The minimum direct gaps were calculated for 10 crystals that contain gallium. The method is PBE+D3(BJ). The program is GPAW. Relaxation of the structures was done earlier, with PBEsol. The mean atomic mass comes from the formula, not from the calculations.

```
crystal	mean atomic mass (u)	minimum direct gap (eV)
Al5GaP6 (P3m1)	32.54	2.2
AlGa2N3 (Cm)	34.74	2.7
AlGaIn2O6 (P-6m2)	42.23	2.1
AlGa2AsP2 (Imm2)	50.55	1.8
Ga3InP4 (I-42m)	55.99	1.5
MgAlGa3CdSe8 (R3m)	71.76	0.7
Ga3In2As3P2 (Cm)	72.55	0.5
Al3GaSb3As (Cm)	73.86	0.5
AlGa2In3As6 (P-4m2)	80.03	0.2
AlGaInSb3 (Imm2)	96.13	0.3
```

The minimum direct gap and the mean atomic mass tend to move in opposite directions. A larger minimum direct gap mostly goes with a lower mean atomic mass. AlGa2N3 is an exception. Its minimum direct gap is larger than that of Al5GaP6 (2.7 eV against 2.2 eV). But its mean atomic mass is higher: 34.74 u against 32.54 u.